## On the bulk modulus, Young's modulus and mean nearest-neighbour distance of crystals that contain phosphorus

In this section we turn to 13 crystals that contain phosphorus, whose bulk modulus, Young's modulus and mean nearest-neighbour distance were calculated with PET-OMAD-S using UPET and are set out in the table below.

```
crystal             bulk modulus (GPa)  Young's modulus (GPa)  mean nearest-neighbour distance (Å)
AlGaIn5BP8 (Pm)                     73                  90.89                                 2.33
Al3Ga5As5P3 (P3m1)                  69                  96.98                                 2.41
Ga5Bi3P2 (Imm2)                     50                  63.65                                 2.50
Ta3PC2 (R32)                       241                 277.25                                 2.32
Mg2BeAsP (P3m1)                     66                  76.77                                 2.48
AlP (rock salt)                    115                 124.28                                 2.51
B4P3N (Cm)                         189                 345.94                                 1.78
Cs4HgP2 (R-3m)                      15                  16.38                                 3.05
Ga3In2P5 (Imm2)                     72                  95.29                                 2.39
Co2PF (R-3m)                       184                 100.81                                 2.21
LuScP2O8 (I-4m2)                   155                 195.76                                 1.66
Ga4In2SbAs3P2 (P1)                  61                  81.06                                 2.43
GaIn5As3P3 (Cm)                     60                  73.74                                 2.52
```

The mean nearest-neighbour distances range from 1.66 Å for LuScP2O8 up to 3.05 Å for Cs4HgP2. The mean nearest-neighbour distance broadly moves against the bulk modulus, so that crystals whose bulk modulus is higher tend to have a mean nearest-neighbour distance that is smaller. The tendency does not hold everywhere. Compared with LuScP2O8, Ta3PC2 has the higher bulk modulus (241 GPa against 155 GPa) but a mean nearest-neighbour distance that is larger, 2.32 Å against 1.66 Å.